Below are 9 point defects in crystals that contain zirconium with their outward shift of the neighbours, defect formation energy and maximum shift of a host atom. All values were calculated with PBEsol using VASP.

| crystal | crystal structure | defect | mean outward shift of neighbours (Å) | defect formation energy (eV) | max. shift of a host atom (Å) |
|---|---|---|---|---|---|
| Ba3ZrSn2O9 | P4/mmm | Zr-on-Ba antisite (site 1 of 2), cell of 30 atoms | -0.142 | 1.9 | 1.2 |
| ZrZnNi4 | F-43m | Zr vacancy, cell of 23 atoms | -0.065 | 4.2 | 0.3 |
| ZrSn3O8 | Immm | O vacancy (site 1 of 3), cell of 23 atoms | -0.057 | 4.4 | 0.2 |
| ZrPtSi2 | Pmc2_1 | Pt-on-Zr antisite, cell of 32 atoms | -0.055 | 0.2 | 0.9 |
| ZrP2 | Pnma | Zr vacancy, cell of 23 atoms | -0.047 | 1.9 | 0.2 |
| Zr3Hf2MoN6 | Amm2 | Hf-on-Zr antisite (site 3 of 3), cell of 24 atoms | -0.021 | 0.0 | 0.0 |
| ZrHf | WC type | Zr-on-Hf antisite, +3% biaxial strain in the (0001) plane, cell of 36 atoms | 0.010 | -0.1 | 0.0 |
| ZrHf4N5 | R-3m | Zr-on-Hf antisite (site 2 of 2), cell of 30 atoms | 0.036 | 0.0 | 0.0 |
| Zr2TaC | P6_3/mmc | C vacancy, cell of 31 atoms | 0.051 | 2.0 | 0.1 |

Crystals with a larger maximum shift of a host atom tend to have a smaller outward shift of the neighbours. Not every pair fits. The maximum shift of a host atom of the C vacancy in Zr2TaC is larger than that of the Hf-on-Zr antisite in Zr3Hf2MoN6 (0.1 Å against 0.0 Å), and still the outward shift of the neighbours of the C vacancy in Zr2TaC is larger (0.051 Å against -0.021 Å).

Defects are treated as neutral here, and the energies are for atoms exchanged with the pure elements.